**Calculated defect formation energy and maximum shift of a host atom of point defects in crystals that contain oxygen**

I calculated the defect formation energy and maximum shift of a host atom of 19 point defects in crystals that contain oxygen with SevenNet-l3i5, running SevenNet, and set out the values in the table below.

| crystal | crystal structure | defect | defect formation energy (eV) | max. shift of a host atom (Å) |
|---|---|---|---|---|
| IrRuO4 | Cmmm | Ru-on-Ir antisite, −1.5% biaxial strain in the (100) plane, cell of 24 atoms | −0.60 | 0.024 |
| SiGeO4 | C222_1 | F interstitial, cell of 25 atoms | 0.03 | 0.536 |
| Mg2BiO4 | spinel | O vacancy, cell of 27 atoms | 0.71 | 0.250 |
| HfTiO4 | Pmc2_1 | O interstitial, cell of 25 atoms | 0.92 | 0.757 |
| MgZn4O5 | Cm | H interstitial, cell of 31 atoms | 0.97 | 0.391 |
| Zr2HfTiO8 | Pm | H interstitial, cell of 25 atoms | 0.99 | 0.201 |
| ZrO2 | Ccce | O vacancy, +2% biaxial strain in the (110) plane, cell of 23 atoms | 1.05 | 0.096 |
| Ag2O | CdI2 type | Ag vacancy, cell of 26 atoms | 1.38 | 0.302 |
| Zr3TiO8 | I-42m | H interstitial, cell of 25 atoms | 1.43 | 0.374 |
| ZrTi2O | Cmmm | Ti vacancy, cell of 31 atoms | 1.73 | 0.105 |
| Bi2SeO2 | I4/mmm | Se interstitial, cell of 26 atoms | 1.81 | 1.103 |
| RuO2 | P4_2/mnm | C interstitial, cell of 25 atoms | 2.21 | 1.329 |
| CdO | rock salt | O vacancy, cell of 31 atoms | 2.87 | 0.022 |
| LaAgO2 | R-3m | O vacancy, cell of 27 atoms | 3.95 | 0.446 |
| AlGaO3 | Cm | O vacancy (next to 1 Al and 3 Ga), cell of 29 atoms | 5.26 | 0.453 |
| Na2AlGaO4 | C2/m | O vacancy (next to 2 Al and 1 Ga), cell of 31 atoms | 6.09 | 0.515 |
| BaSrNb2O6 | P4/mmm | Sr interstitial, cell of 31 atoms | 6.46 | 0.670 |
| Zr2SiGeO8 | I-4 | Ge-on-Zr antisite (site 2 of 2), cell of 24 atoms | 8.00 | 0.106 |
| NaLiTa2O6 | R3 | Ta vacancy (site 1 of 2), cell of 39 atoms | 17.37 | 0.525 |

The defect formation energy ranges from −0.60 eV for the Ru-on-Ir antisite in IrRuO4 to 17.37 eV for the Ta vacancy in NaLiTa2O6. For these crystals, maximum shift of a host atom and defect formation energy seem to vary independently of one another. The maximum shift of a host atom hardly distinguishes the O vacancy in Na2AlGaO4 from the Ta vacancy in NaLiTa2O6, being 0.515 Å and 0.525 Å respectively. Their defect formation energy does: 6.09 eV for the O vacancy in Na2AlGaO4, 17.37 eV for the Ta vacancy in NaLiTa2O6. For the defect energies, I take the pure elements as the source and sink of atoms and consider only neutral defects.